Each row is one of 12 crystals that contain gallium, and the columns give the Debye temperature and mean nearest-neighbour distance. The numbers are calculated, using LDA as implemented in CP2K.

| crystal | elastic Debye temperature (K) | mean nearest-neighbour distance (Å) |
|---|---|---|
| YGaO3 (R3c) | 512.18 | 1.989 |
| AlGaAsP (I2_12_12_1) | 415.85 | 2.377 |
| Ga2InP3 (P3m1) | 382.06 | 2.365 |
| YGaN2 (P3m1) | 371.65 | 2.009 |
| YGa3 (Cu3Au type) | 325.33 | 2.947 |
| Ga3Sb2P (Imm2) | 308.48 | 2.438 |
| Ga2SbAs (P-4m2) | 295.10 | 2.504 |
| AlGa4Sb5 (Imm2) | 272.72 | 2.624 |
| GaCd2AgSe2S2 (Fmm2) | 218.70 | 2.399 |
| AlGaCuAgTe4 (I-4) | 215.23 | 2.578 |
| GaCd2AgSe4 (I-42m) | 201.95 | 2.483 |
| GaInBi2 (P-4m2) | 164.81 | 2.764 |

The Debye temperature spans from 164.81 K for GaInBi2 up to 512.18 K for YGaO3. If you sort by mean nearest-neighbour distance, the Debye temperature tends to drop as you go along. It is a tendency, not a strict rule. Not every pair fits. For YGa3 the mean nearest-neighbour distance is 2.947 Å and for GaCd2AgSe4 it is 2.483 Å, so YGa3 is ahead there. Its Debye temperature, however, is higher: 325.33 K for YGa3, 201.95 K for GaCd2AgSe4. For Ga2InP3 and GaCd2AgSe2S2 the mean nearest-neighbour distance is almost equal, 2.365 Å versus 2.399 Å. The Debye temperature is not: 382.06 K versus 218.70 K.

One caution: from calculations like these we cannot tell whether all of these crystals can be made, and some of them exist only on paper.